Computed distance to the site's neighbours, change in volume per atom and maximum atomic spin moment of iron-doped crystals

PBE+D3(BJ) calculations with VASP 6.6.1 were performed for 10 iron-doped crystals, and the resulting distance to the site's neighbours, change in volume per atom and maximum atomic spin moment are given in the table.

```
crystal  crystal structure                                                              defect  mean distance to neighbours (Å)  change in volume (%)  max. spin moment of an atom (μB)
MoS2              P6_3/mmc  Fe-doped, +1% biaxial strain in the (0001) plane, cell of 24 atoms                             2.33                -0.565                               1.8
VMoSeS3               P3m1                                          Fe-doped, cell of 24 atoms                             2.29                -1.335                               0.0
Al2SeS               P-6m2                                          Fe-doped, cell of 32 atoms                             2.32                -0.754                               2.8
NbMoS4               P-6m2                                          Fe-doped, cell of 24 atoms                             2.32                -1.169                               1.2
WMoS4                P-3m1                                          Fe-doped, cell of 48 atoms                             2.32                -0.272                               1.8
GaInTe2              P-6m2                                          Fe-doped, cell of 32 atoms                             2.53                -1.248                               2.8
MoSe2             P6_3/mmc  Fe-doped, −2% biaxial strain in the (0001) plane, cell of 24 atoms                             2.44                -0.353                               1.8
SiSe2                 Ibam                                          Fe-doped, cell of 36 atoms                             2.34                -1.519                               3.0
WS2               P6_3/mmc                                          Fe-doped, cell of 24 atoms                             2.33                -0.523                               1.7
MoSeS                P-3m1                                          Fe-doped, cell of 36 atoms                             2.31                -0.503                               1.3
```

Among the crystals listed, Fe-doped SiSe2 exhibits the largest maximum atomic spin moment, at 3.0 μB, while Fe-doped VMoSeS3 exhibits the smallest, at 0.0 μB. Crystals with a larger distance to the site's neighbours tend to show a larger maximum atomic spin moment as well. One counterexample is found in Fe-doped MoS2, whose distance to the site's neighbours is larger than that of Fe-doped Al2SeS (2.33 Å against 2.32 Å) while its maximum atomic spin moment is smaller (1.8 μB against 2.8 μB). When the crystals are divided according to whether they contain molybdenum, mean maximum atomic spin moments of 1.3 μB (for the 6 that do) and 2.6 μB (for the others) are obtained.